This file covers 18 crystals of space group R-3m. Their density, Poisson's ratio, volume per atom and formation energy are results of calculations with PET-OMat-S in UPET, not measured values.

| crystal | density (g/cm³) | Poisson's ratio | volume per atom (Å³) | formation energy (eV/atom) |
|---|---|---|---|---|
| SiC | 3.00 | 0.096 | 11.1 | 0.04 |
| Sc7InN8 | 4.80 | 0.217 | 11.7 | -1.68 |
| Hf2PN | 11.36 | 0.252 | 14.7 | -1.40 |
| NaInS2 | 3.88 | 0.256 | 21.6 | -0.88 |
| CsK3Cl4 | 2.31 | 0.267 | 35.2 | -2.10 |
| In2CN | 7.82 | 0.271 | 13.6 | 0.88 |
| CrW4 | 17.03 | 0.300 | 15.4 | 0.06 |
| Ru4Mo3 | 11.21 | 0.326 | 14.7 | 0.13 |
| FePd | 9.70 | 0.327 | 13.9 | 0.00 |
| FeCo2Ni | 8.75 | 0.328 | 11.0 | 0.03 |
| NiCu4 | 9.02 | 0.329 | 11.5 | 0.00 |
| Nb2Ni3Ag | 9.13 | 0.330 | 14.2 | 0.10 |
| CoPtSi4 | 7.01 | 0.367 | 14.5 | -0.46 |
| Th2Sn3Bi3 | 10.32 | 0.370 | 29.1 | -0.36 |
| TiTaSi2 | 7.06 | 0.372 | 16.8 | -0.28 |
| NaLi6Sc | 1.03 | 0.377 | 22.1 | 0.14 |
| Al2NiCu5 | 7.32 | 0.392 | 12.2 | -0.20 |
| Al2Co5Pt | 9.32 | 0.400 | 12.1 | -0.25 |

Within the present data, the Poisson's ratio gives little indication of the formation energy. Although their Poisson's ratio is almost equal, 0.267 for CsK3Cl4 and 0.271 for In2CN, the formation energy differs markedly: -2.10 eV/atom against 0.88 eV/atom.